What follows is a table of 7 point defects in crystals that contain sulfur. The defect formation energy and gap between filled and empty levels in it were calculated at the PBE level with ABINIT 10.8.3.

```
crystal     crystal structure                                                     defect  defect formation energy (eV)  gap between filled and empty levels (eV)
ZnAl2S4                spinel                               Al vacancy, cell of 27 atoms                         6.216                                      0.00
KBiS2                    R-3m                               Bi vacancy, cell of 27 atoms                         4.692                                      0.00
PtSiS                   P2_13                               Si vacancy, cell of 23 atoms                         3.762                                      0.45
TiSn3Se2S6                 Cm  S-on-Sn antisite (next to 5 S and 1 Se), cell of 24 atoms                         2.432                                      0.31
LiGaSeS                  P3m1                               Li vacancy, cell of 35 atoms                         2.369                                      0.00
Cd4Hg2TeS5                 Cm                  S vacancy (site 3 of 5), cell of 23 atoms                         1.409                                      0.55
AlGaIn2S6                  R3          Ga-on-In antisite (site 2 of 2), cell of 30 atoms                         0.074                                      0.57
```

Looking down the columns, crystals with a higher defect formation energy usually show a smaller gap between filled and empty levels. For the Si vacancy in PtSiS and the Li vacancy in LiGaSeS, the defect formation energy is 3.762 eV and 2.369 eV, and the gap between filled and empty levels is 0.45 eV and 0.00 eV. Here the crystal with the higher defect formation energy has the larger gap between filled and empty levels, against the tendency.

These are neutral defects, with energies given for exchange of atoms with the pure elements.